For this part of the work we calculated the minimum direct gap, effective electron mass and effective hole mass of 16 crystals of four elements, using r2SCAN as implemented in VASP, and the results are collected in the table below. The structures used here were relaxed beforehand with PBEsol. The column for mean atomic mass is derived from the formulas alone and required no calculation.

| crystal | mean atomic mass (u) | minimum direct gap (eV) | electron mass (mₑ) | hole mass (mₑ) |
|---|---|---|---|---|
| AlGa2InSb4 (Cm) | 96 | 0.4 | 0.056 | 0.096 |
| KInH2O2 (Pm) | 31 | 0.4 | 0.055 | 0.061 |
| LaScInN3 (I4mm) | 57 | 0.5 | 0.205 | 0.477 |
| Cd2HgSe2S (Imm2) | 103 | 0.6 | 0.065 | 0.167 |
| Zn2HgSe2S (I-4m2) | 87 | 0.9 | 0.094 | 0.223 |
| Na2ZnPbO4 (C222_1) | 48 | 1.2 | 0.335 | 1.210 |
| Al2GaInS6 (P-3m1) | 43 | 1.6 | 0.477 | 0.425 |
| Cs2LiInCl6 (P4/mmm) | 60 | 1.7 | 0.641 | 1.764 |
| Y2ScInN4 (R3m) | 49 | 1.9 | 0.400 | 0.445 |
| AlGaIn2O6 (P-6m2) | 42 | 2.8 | 0.261 | 1.892 |
| ScAl2InN4 (Cm) | 34 | 2.9 | 0.279 | 1.317 |
| Sr2HfTiO6 (P4/m) | 50 | 3.2 | 0.711 | 1.251 |
| KInBrCl (P4mm) | 67 | 3.3 | 0.364 | 1.143 |
| AlGa3B2N6 (Cm) | 28 | 3.3 | 0.371 | 0.667 |
| SrBiIO2 (Cmcm) | 91 | 3.8 | 0.565 | 1.660 |
| Sc2GaInO6 (R3) | 37 | 4.1 | 0.407 | 1.453 |

- Among these crystals, Sr2HfTiO6 has the largest effective electron mass, at 0.711 mₑ, while KInH2O2 has the smallest, at 0.055 mₑ.
- On the whole, crystals with a larger effective electron mass also tend to have a larger minimum direct gap, although the trend is not without exceptions.
- Against this trend, Cs2LiInCl6 combines a larger effective electron mass than KInBrCl (0.641 mₑ versus 0.364 mₑ) with a minimum direct gap that is smaller (1.7 eV versus 3.3 eV).
- With an effective electron mass of 0.477 mₑ against 0.279 mₑ for ScAl2InN4, Al2GaInS6 too has the larger effective electron mass of its pair, and yet its minimum direct gap, at 1.6 eV, is smaller than the 2.9 eV found for ScAl2InN4.
- Although the effective electron mass of Y2ScInN4 (0.400 mₑ) is very close to that of Sc2GaInO6 (0.407 mₑ), the two differ clearly in minimum direct gap, with 1.9 eV against 4.1 eV.